# Density, bulk modulus and Poisson's ratio calculated for crystals that contain platinum

Calculated values of the density, bulk modulus and Poisson's ratio for 11 crystals that contain platinum are summarized below. The calculations used PET-OMat-S+D3(BJ) as implemented in UPET.

| crystal | density (g/cm³) | bulk modulus (GPa) | Poisson's ratio |
|---|---|---|---|
| Lu3NiPt2Bi3 (Imm2) | 12.9 | 102.15 | 0.2853 |
| HfPtS4 (P3m1) | 6.9 | 44.77 | 0.2448 |
| ZrPt2S6 (P-31m) | 6.1 | 44.40 | 0.3357 |
| HfPtS4 (P2/m) | 7.0 | 43.92 | 0.2555 |
| PtSn2S6 (P-3m1) | 5.6 | 42.00 | 0.2393 |
| Zr4HfPtS12 (C2/m) | 4.9 | 40.09 | 0.2722 |
| PtSnSe2S2 (C2/m) | 6.7 | 39.09 | 0.2596 |
| Pt2Sn2SeS7 (Cm) | 6.2 | 37.56 | 0.2515 |
| Rb4PdPtC4 (C2/m) | 4.4 | 36.67 | 0.3071 |
| Zr2PtS6 (P-31m) | 5.0 | 34.79 | 0.3090 |
| CsPt2Te3 (R-3m) | 7.8 | 24.46 | 0.2722 |

Of all entries, ZrPt2S6 shows the highest Poisson's ratio and PtSn2S6 the lowest, at 0.3357 and 0.2393 respectively. For these crystals, knowing the Poisson's ratio says little about the density. The 3 crystals that contain zirconium have a mean Poisson's ratio of 0.3056, the others one of 0.2644.